A table of density of states near the Fermi level and outward shift of the neighbours for point defects in crystals that contain niobium

The table below lists the density of states near the Fermi level and outward shift of the neighbours of 11 point defects in crystals that contain niobium, all calculated with PBE in VASP 6.6.1.

```json
[
  {"crystal": "Ba2NbSnO6", "crystal structure": "P4/mmm", "defect": "O vacancy (next to 2 Sn), cell of 29 atoms", "DOS within 0.4 eV of the Fermi level (states/eV per atom)": 0.073, "mean outward shift of neighbours (Å)": -0.146},
  {"crystal": "TaNbN2", "crystal structure": "Pmm2", "defect": "Nb-on-Ta antisite, cell of 32 atoms", "DOS within 0.4 eV of the Fermi level (states/eV per atom)": 0.093, "mean outward shift of neighbours (Å)": 0.010},
  {"crystal": "NbWSi4", "crystal structure": "C2/m", "defect": "W-on-Nb antisite, cell of 36 atoms", "DOS within 0.4 eV of the Fermi level (states/eV per atom)": 0.262, "mean outward shift of neighbours (Å)": -0.014},
  {"crystal": "TaNbC2", "crystal structure": "R-3m", "defect": "Nb vacancy, cell of 31 atoms", "DOS within 0.4 eV of the Fermi level (states/eV per atom)": 0.324, "mean outward shift of neighbours (Å)": 0.037},
  {"crystal": "ZrNbC2", "crystal structure": "R-3m", "defect": "Nb-on-Zr antisite, cell of 28 atoms", "DOS within 0.4 eV of the Fermi level (states/eV per atom)": 0.324, "mean outward shift of neighbours (Å)": -0.042},
  {"crystal": "TaNbWP3", "crystal structure": "P3m1", "defect": "Nb-on-Ta antisite, cell of 24 atoms", "DOS within 0.4 eV of the Fermi level (states/eV per atom)": 0.346, "mean outward shift of neighbours (Å)": -0.001},
  {"crystal": "ZrNbCN", "crystal structure": "P4/mmm", "defect": "C vacancy, cell of 31 atoms", "DOS within 0.4 eV of the Fermi level (states/eV per atom)": 0.393, "mean outward shift of neighbours (Å)": 0.076},
  {"crystal": "Ta3NbSiC3", "crystal structure": "Immm", "defect": "Si vacancy, cell of 31 atoms", "DOS within 0.4 eV of the Fermi level (states/eV per atom)": 0.396, "mean outward shift of neighbours (Å)": -0.118},
  {"crystal": "NbC", "crystal structure": "zinc blende", "defect": "Nb vacancy, cell of 31 atoms", "DOS within 0.4 eV of the Fermi level (states/eV per atom)": 0.443, "mean outward shift of neighbours (Å)": 0.190},
  {"crystal": "TiNbAl6", "crystal structure": "C2/m", "defect": "Al vacancy (next to 8 Al, 3 Nb and 1 Ti), cell of 23 atoms", "DOS within 0.4 eV of the Fermi level (states/eV per atom)": 0.515, "mean outward shift of neighbours (Å)": -0.045},
  {"crystal": "Ti3NbSi4", "crystal structure": "Pmmm", "defect": "Si vacancy (site 1 of 2), cell of 31 atoms", "DOS within 0.4 eV of the Fermi level (states/eV per atom)": 0.687, "mean outward shift of neighbours (Å)": -0.030}
]
```

Comparing density of states near the Fermi level with outward shift of the neighbours across the table reveals no clear pattern. The C vacancy in ZrNbCN and the Si vacancy in Ta3NbSiC3 have nearly the same density of states near the Fermi level, 0.393 states/eV per atom and 0.396 states/eV per atom, but clearly different outward shift of the neighbours, 0.076 Å and −0.118 Å.